The following 7 crystals that contain lutetium are shown with volume per atom, density of states near the Fermi level and formation energy. The calculations used PBE and were run in CP2K 2026.2. The mean atomic mass is not a calculated result. It follows from the formula.

| crystal | volume per atom (Å³) | DOS within 0.2 eV of the Fermi level (states/eV per atom) | mean atomic mass (u) | formation energy (eV/atom) |
|---|---|---|---|---|
| LuHf (WC type) | 25.10 | 1.2 | 177 | 0.01 |
| LuPtSn (P-62m) | 21.50 | 0.4 | 163 | -0.99 |
| Lu3InN (Pm-3m) | 20.57 | 0.4 | 131 | -1.00 |
| LuNi5 (P6/mmm) | 13.47 | 1.0 | 78 | -0.32 |
| LuTi2S4I (P4/mmm) | 25.31 | 0.5 | 66 | -1.31 |
| LuSc3N (Pm-3m) | 19.72 | 1.7 | 65 | -0.59 |
| LuMg6Sc (P-6m2) | 24.03 | 0.8 | 46 | -0.03 |

LuTi2S4I has the largest volume per atom in the table, 25.31 Å³. LuNi5 has the smallest volume per atom, 13.47 Å³. The volume per atom and the density of states near the Fermi level show no clear relation here.